Maximum atomic spin moments of crystals of three elements

For 7 crystals of three elements, the table gives maximum atomic spin moments. The values come from PBE calculations that I run in Quantum ESPRESSO 7.5. The mean atomic mass is taken from the formula, not from the calculations.

```
crystal	mean atomic mass (u)	max. spin moment of an atom (μB)
MnHgSe2 (R3m)	103.4	4.22
Fe4PdRu (Cmmm)	71.8	2.78
Fe2NiRh (P4/mmm)	68.3	3.21
MnCd3O4 (P4/mmm)	57.0	4.26
CoNiO2 (R-3m)	37.4	2.35
MnNiO3 (R-3)	32.3	2.29
LiMnF3 (R-3c)	23.8	4.24
```

I see no clear relation between the mean atomic mass and the maximum atomic spin moment in this table. The maximum atomic spin moment ranges from 2.29 μB for MnNiO3 up to 4.26 μB for MnCd3O4.